### Computed band gaps in crystals of space group C2

The following 19 crystals of space group C2 are listed with their band gaps, as calculated with HSE06@PBE in the program GPAW. Before these calculations, the structures were relaxed with a different method, r2SCAN. Mean atomic masses are given for reference. They follow from the chemical formulas and are not results of the calculations.

```
crystal,mean atomic mass (u),band gap (eV)
SiSn3O8,42.68,3.1
ZnGe2SnO7,40.12,4.1
SiGeS2O2,32.81,3.9
Si2GePbO8,38.67,3.7
Zn6Te5S,88.53,2.0
Hf3Si3N8,52.27,3.1
ZrGeSn2Se4S4,70.45,2.4
Si3Sn3N8,39.46,2.6
Si2GeO6,24.98,6.8
LaTa2AlO8,54.65,5.2
K2TaNbO6,44.80,5.8
Ge3Sn3N8,49.01,1.8
AlGaCdTe2S2,75.49,2.0
HfSi2GeO8,36.27,6.5
ZnGa4CdSe8,77.75,2.3
Sn4Se7S,88.31,2.2
SiGeSn2Se4S4,65.19,2.7
Al3GaCd2S8,45.14,3.6
Na2TaNbO6,41.58,5.9
```

The largest band gap in the table belongs to Si2GeO6 (6.8 eV), the smallest to Ge3Sn3N8 (1.8 eV). Crystals with a higher mean atomic mass tend to have a smaller band gap. LaTa2AlO8 and Si3Sn3N8 go against this tendency. The mean atomic mass of LaTa2AlO8 is higher (54.65 u against 39.46 u), while its band gap is larger: 5.2 eV against 2.6 eV. The same holds for ZrGeSn2Se4S4 and Ge3Sn3N8: although ZrGeSn2Se4S4 has a higher mean atomic mass, 70.45 u compared with 49.01 u, its band gap (2.4 eV) is larger than that of Ge3Sn3N8 (1.8 eV). Grouping the table shows a mean band gap of 5.0 eV among the 9 crystals that contain oxygen and of 2.5 eV among the remainder.